Computed net spin moments per atom of crystals that contain oxygen

For 10 crystals that contain oxygen, PBEsol calculations in SIESTA yield the net spin moments per atom shown in the table. The structures are relaxed with HSE06 first and then used as they are. The formula alone sets the mean atomic mass, so this column is not a calculated result.

```
crystal	structure	mean atomic mass (u)	net moment per atom (μB)
Ca2ScRuO6	C2/m	32.22	0.278
BiFeO3	R3c	62.56	0.000
RuPb2BiO6	Fm-3m	82.04	0.287
BaY2NiO5	Immm	50.43	0.181
V2CuO6	P-1	29.05	0.111
CuWO4	P2/c	51.90	0.000
Ba2RuBiO6	Fm-3m	68.07	0.300
NaFeBi2O6	R3	59.28	0.493
NaFeSb2O6	R3	41.83	0.500
Sr2ScRuO6	C2/m	41.73	0.256
```

In this set the mean atomic mass does not follow the net spin moment per atom in any clear way.